The maximum zone-centre phonon frequency without LO shift, elastic constant C12 and density of 10 crystals of two elements were computed at the PET-OMat-S level with UPET. The table below gives the results. Mean atomic masses were taken from the chemical formulas, not from the calculations.

| crystal | max. phonon at Γ, no LO shift (cm⁻¹) | C12 (GPa) | density (g/cm³) | mean atomic mass (u) |
|---|---|---|---|---|
| ZrO2 (P4_2/nmc) | 621.26 | 207.1 | 5.901 | 41 |
| Pd2Si (P6_3/mmc) | 320.70 | 242.9 | 9.248 | 80 |
| V8Pt (I4/mmm) | 319.50 | 133.1 | 8.172 | 67 |
| MoGe3 (Pm-3n) | 289.17 | 64.6 | 8.074 | 78 |
| TaNi (P4/nmm) | 232.97 | 218.7 | 13.688 | 120 |
| TaMo2 (CdI2 type) | 217.32 | 171.4 | 12.503 | 124 |
| GaGe (zinc blende) | 166.17 | 46.8 | 4.797 | 71 |
| AlCd7 (P4/mmm) | 152.56 | 31.8 | 7.630 | 102 |
| CuAu3 (Cu3Au type) | 151.77 | 128.5 | 16.489 | 164 |
| La3Co2 (R-3) | 135.64 | 45.5 | 7.164 | 107 |

Crystals with a higher maximum zone-centre phonon frequency without LO shift mostly had a higher elastic constant C12 as well. V8Pt (maximum zone-centre phonon frequency without LO shift 319.50 cm⁻¹, elastic constant C12 133.1 GPa) and TaNi (maximum zone-centre phonon frequency without LO shift 232.97 cm⁻¹, elastic constant C12 218.7 GPa) did not fit: the crystal with the higher maximum zone-centre phonon frequency without LO shift had the lower elastic constant C12. A further departure was recorded for MoGe3 relative to TaMo2. Its maximum zone-centre phonon frequency without LO shift was higher (289.17 cm⁻¹ against 217.32 cm⁻¹), and its elastic constant C12 was nevertheless lower (64.6 GPa against 171.4 GPa). With an almost equal maximum zone-centre phonon frequency without LO shift, at 152.56 cm⁻¹ and 151.77 cm⁻¹, AlCd7 and CuAu3 still differed in the elastic constant C12, at 31.8 GPa and 128.5 GPa.